Below are 8 crystals of four elements. Their density and mean nearest-neighbour distance come from PET-OMAD-S calculations run in UPET. Unlike the other columns, the mean atomic mass comes from the formula, not from the calculations.

| crystal | structure | density (g/cm³) | mean atomic mass (u) | mean nearest-neighbour distance (Å) |
|---|---|---|---|---|
| ZnGaTlO4 | R3m | 7.813 | 57.64 | 2.000 |
| Ti2Mo2CN3 | R3m | 7.314 | 42.71 | 2.098 |
| AlGaPN | I-4m2 | 4.558 | 35.42 | 2.280 |
| AlGa2InAs4 | P-4m2 | 5.003 | 72.62 | 2.483 |
| Zr2TaVSi4 | Pmmm | 6.938 | 65.83 | 2.581 |
| Mg2CdAsP | Pmm2 | 4.357 | 53.38 | 2.644 |
| SrZn2SbAs | P3m1 | 5.729 | 83.01 | 2.702 |
| Rb2Ge2Br3Cl3 | P-4m2 | 3.661 | 66.23 | 2.852 |

Crystals with a higher density mostly have a smaller mean nearest-neighbour distance, though not in every case. One case against the tendency: Zr2TaVSi4 has a density of 6.938 g/cm³ and AlGaPN one of 4.558 g/cm³, but the mean nearest-neighbour distance of Zr2TaVSi4 (2.581 Å) is larger than that of AlGaPN (2.280 Å). The highest density in the set belongs to ZnGaTlO4 at 7.813 g/cm³, the lowest to Rb2Ge2Br3Cl3 at 3.661 g/cm³.